Crystals that contain thallium compared by density, elastic constant C11 and elastic constant C44

For 14 crystals that contain thallium, density, elastic constant C11 and elastic constant C44 were computed using r2SCAN in VASP, and the results are collected below.

| crystal | density (g/cm³) | C11 (GPa) | C44 (GPa) |
|---|---|---|---|
| TlMo3N (Pm-3m) | 11.5 | 468 | 100.7 |
| Y3TlC (Pm-3m) | 6.8 | 185 | 67.1 |
| TlBiO3 (cubic perovskite) | 9.9 | 233 | 52.5 |
| Ti3TlN (Pm-3m) | 8.1 | 169 | 36.6 |
| Y3TlP4 (Pm-3m) | 5.3 | 177 | 33.6 |
| TlAs (zinc blende) | 7.5 | 64 | 30.1 |
| TlCuSe2 (P-4m2) | 6.9 | 83 | 27.1 |
| GaTlSb2 (P-4m2) | 6.5 | 76 | 26.2 |
| MnTlF3 (cubic perovskite) | 6.9 | 128 | 25.2 |
| LaTlS2 (R-3m) | 5.8 | 82 | 22.9 |
| LaTlTe2 (R-3m) | 6.5 | 54 | 22.8 |
| TlAgO2 (R-3m) | 8.8 | 129 | 5.8 |
| TlCl (rock salt) | 6.0 | 49 | 2.7 |
| TlPbBr3 (cubic perovskite) | 5.3 | 56 | 2.6 |

Sorting by elastic constant C11 puts the crystals roughly, but not strictly, in order of rising elastic constant C44. Not every pair fits. TlAgO2 has 129 GPa for the elastic constant C11 and TlAs has 64 GPa, but the elastic constant C44 of TlAgO2 (5.8 GPa) is lower than that of TlAs (30.1 GPa).